Calculated effective hole mass, formation energy and band gap for crystals of space group Pm that contain nitrogen

So what we're looking at is effective hole mass, formation energy and band gap for 11 crystals of space group Pm that contain nitrogen, all calculated with PBE in CP2K.

```
crystal     hole mass (mₑ)  formation energy (eV/atom)  band gap (eV)
Si2GeSn3N8           2.131                      −0.051            1.3
Si2Ge3PbN8           3.091                      −0.070            1.4
AlIn2BN4             0.382                      −0.135            0.7
ScGa3In4N8           0.259                      −0.300            0.4
Si4GePbN8            1.501                      −0.385            1.6
ZnAl2SnN4            0.520                      −0.596            0.8
YAlGa2N4             2.902                      −0.838            1.6
ZrSi4GeN8            1.206                      −0.845            2.4
Ca12AsP3N4           0.387                      −1.060            1.2
Ca12As3PN4           0.298                      −1.077            1.0
ScAl2GaN4            2.909                      −1.186            2.9
```

There's a tendency here. Where the band gap is larger, the effective hole mass is usually larger as well. Against the trend, ZrSi4GeN8 has a larger band gap than Si2Ge3PbN8, 2.4 eV against 1.4 eV, and an effective hole mass that is smaller, 1.206 mₑ against 3.091 mₑ. Among these crystals, ScAl2GaN4 has the largest band gap, 2.9 eV, while ScGa3In4N8 has the smallest, 0.4 eV.